Calculated minimum optical phonon frequency and elastic constant C13 of crystals of three elements

Listed below are 10 crystals of three elements together with their minimum optical phonon frequency and elastic constant C13. All values were calculated with PBEsol using VASP 6.6.1.

```json
[
  {"crystal": "BeNiPt2", "structure": "P4/mmm", "min. optical phonon at Γ (cm⁻¹)": 100, "C13 (GPa)": 217.55},
  {"crystal": "GaPt5P", "structure": "P4/mmm", "min. optical phonon at Γ (cm⁻¹)": 62, "C13 (GPa)": 179.30},
  {"crystal": "InAlN2", "structure": "P4/mmm", "min. optical phonon at Γ (cm⁻¹)": -109, "C13 (GPa)": 148.43},
  {"crystal": "AlNiCu", "structure": "I4mm", "min. optical phonon at Γ (cm⁻¹)": 205, "C13 (GPa)": 148.18},
  {"crystal": "TaWC2", "structure": "P4/mmm", "min. optical phonon at Γ (cm⁻¹)": 116, "C13 (GPa)": 127.58},
  {"crystal": "ZrSi5N8", "structure": "R-3m", "min. optical phonon at Γ (cm⁻¹)": 96, "C13 (GPa)": 120.24},
  {"crystal": "Ga2CdO4", "structure": "I-4", "min. optical phonon at Γ (cm⁻¹)": 105, "C13 (GPa)": 71.40},
  {"crystal": "ScAlAs2", "structure": "P3m1", "min. optical phonon at Γ (cm⁻¹)": 46, "C13 (GPa)": 51.99},
  {"crystal": "B2SbAs", "structure": "P3m1", "min. optical phonon at Γ (cm⁻¹)": 105, "C13 (GPa)": 29.72},
  {"crystal": "CsRbI2", "structure": "P4/mmm", "min. optical phonon at Γ (cm⁻¹)": 36, "C13 (GPa)": 6.31}
]
```

For AlNiCu, a minimum optical phonon frequency of 205 cm⁻¹ is calculated, which is the highest in the table. The lowest minimum optical phonon frequency is that of InAlN2, −109 cm⁻¹. When the elastic constant C13 and the minimum optical phonon frequency are compared across the table, no consistent relation is found.

The phonon frequencies are tabulated with imaginary ones written as negative. Any negative value thus shows that this form of the structure is not stable.